This table holds the minimum direct gap and effective hole mass that I calculated for 14 crystals that contain oxygen. The calculations were done with LDA in CP2K 2026.2. The crystal structures were relaxed beforehand with PBE+D3(BJ).

| crystal | structure | minimum direct gap (eV) | hole mass (mₑ) |
|---|---|---|---|
| Na2Tl2Br2O | I4/mmm | 0.55 | 0.470 |
| MgZnSn2O4 | P4/nmm | 1.55 | 0.686 |
| ZnSn3O4 | Pmm2 | 1.76 | 0.693 |
| Hg6Si2O7 | C2/m | 1.44 | 0.737 |
| MgSn5O6 | Cm | 1.27 | 0.838 |
| MgSn5O6 | Pm | 1.87 | 0.993 |
| MgSn3O4 | P4mm | 1.83 | 1.128 |
| Mg2CdSn3O6 | P4mm | 0.75 | 1.227 |
| MgZnSn2O4 | P4mm | 1.39 | 1.260 |
| AgAsH4O4 | P2/m | 1.17 | 1.372 |
| ZnSnO2 | P2_1/m | 1.49 | 1.418 |
| TiPb9O11 | P4 | 1.83 | 1.585 |
| AgSbH4O4 | P2/m | 0.93 | 1.591 |
| V2O5 | Pmmn | 2.00 | 3.068 |

Within this set, the effective hole mass does not follow the minimum direct gap in any recognizable manner. Of all the crystals, V2O5 has the largest effective hole mass, at 3.068 mₑ, and Na2Tl2Br2O has the smallest, at 0.470 mₑ.

These calculations do not show whether all of these crystals can be made, and some of them exist only on paper.